## Films that contain indium: minimum direct gap and ionisation energy

For 9 films that contain indium, the minimum direct gap and ionisation energy were calculated with WC, using PySCF, and are collected in the table that follows. All structures entered the calculations in the form obtained from an earlier relaxation with PBE.

```
crystal,crystal structure,film,minimum direct gap (eV),ionisation energy (eV)
In2S3(10-11),R-3c,8.2 Å,1.401,6.710
AlInP2(11-20),R3m,4.0 Å,2.145,6.015
InP(11-20),wurtzite,8.4 Å,1.429,5.423
AlInSbP(11-20),P3m1,4.3 Å,1.616,5.388
Al2In2SbP3(11-20),–,"8 Å, Sb at the surface",1.382,5.122
InAs(110),zinc blende,6.6 Å,0.824,4.949
InBP2(11-20),P3m1,7.3 Å,0.976,4.891
InSb(10-10),wurtzite,4.0 Å,1.360,4.831
In3SbP2(110),–,"13 Å, Sb at the surface",0.319,4.292
```

Of the crystals in the table, In2S3(10-11) has the highest ionisation energy, at 6.710 eV, and In3SbP2(110) the lowest, at 4.292 eV. A larger minimum direct gap is generally accompanied by a higher ionisation energy in this table. One exception is AlInSbP(11-20). Its minimum direct gap of 1.616 eV exceeds the 1.401 eV of In2S3(10-11), while its ionisation energy, at 5.388 eV, is lower than that of In2S3(10-11), at 6.710 eV. The crystals In2S3(10-11) and Al2In2SbP3(11-20) have nearly the same minimum direct gap (1.401 eV and 1.382 eV) but clearly different ionisation energies (6.710 eV and 5.122 eV).